**Crystals with the wurtzite structure: band gaps**

This table summarizes band gaps of 14 crystals with the wurtzite structure, as computed at the HSE06@PBE level with GPAW 26.7.0. All structures had previously been relaxed at the PBE level. No calculation enters the mean atomic mass, which is fixed by the formula.

```
crystal	mean atomic mass (u)	band gap (eV)
SiSn	73.4	0.626
AlSb	74.4	1.514
CdS	72.2	1.994
GaP	50.3	2.034
ZnO	40.7	2.465
BeTe	68.3	2.891
GaN	41.9	2.932
GeC	42.3	3.177
ZnS	48.7	3.229
BeSe	44.0	4.171
LiI	66.9	5.248
AlN	20.5	5.356
LiBr	43.4	5.971
LiCl	21.2	7.184
```

Crystals with a larger band gap tend to have a lower mean atomic mass. An exception is LiI, whose band gap of 5.248 eV exceeds that of ZnO (2.465 eV), yet whose mean atomic mass (66.9 u) is higher than that of ZnO (40.7 u). Replacing one element by its heavier group neighbour lowers band gap each time: LiCl 7.184 eV, LiBr 5.971 eV, LiI 5.248 eV.